The table below lists the gap between filled and empty levels and maximum atomic spin moment of 8 point defects in crystals that contain aluminium, all calculated with HSEsol in VASP. Before these calculations, the structures had been relaxed with r2SCAN, which is another method.

\begin{tabular}{lrrrr}
\hline
crystal & crystal structure & defect & gap between filled and empty levels (eV) & max. spin moment of an atom (μB) \\
\hline
Al4Ga3AsP6 & R3m & Al vacancy (site 4 of 4), cell of 41 atoms & 0.000 & 0.3 \\
MnAl2O4 & spinel & Bi-doped, cell of 56 atoms & 0.642 & 4.5 \\
Al5SbAs2P2 & R3m & Sn-doped, cell of 30 atoms & 0.000 & 0.2 \\
AlP & wurtzite & Si-doped, cell of 36 atoms & 0.000 & 0.2 \\
TaNb3Al4O16 & Immm & Ge-doped, cell of 24 atoms & 1.014 & 0.4 \\
AlBN2 & P3m1 & 25\% Si & 0.582 & 0.1 \\
ScAlN2 & R3m & Al vacancy, cell of 27 atoms & 1.609 & 0.6 \\
AlGaO3 & R32 & Ga vacancy, cell of 39 atoms & 1.264 & 0.6 \\
\hline
\end{tabular}

At the top end for maximum atomic spin moment is Bi-doped MnAl2O4 with 4.5 μB. At the bottom is AlBN2 with 25% Si with 0.1 μB. As a rule, a larger maximum atomic spin moment goes along with a larger gap between filled and empty levels in this table, though it doesn't hold for every pair. A case that breaks the pattern is the Al vacancy in Al4Ga3AsP6. Its maximum atomic spin moment is larger than that of AlBN2 with 25% Si (0.3 μB vs. 0.1 μB), and still its gap between filled and empty levels is smaller, 0.000 eV against 0.582 eV for AlBN2 with 25% Si. Taking the 3 crystals that contain oxygen as one group, their mean maximum atomic spin moment is 1.8 μB, while the other crystals average 0.3 μB.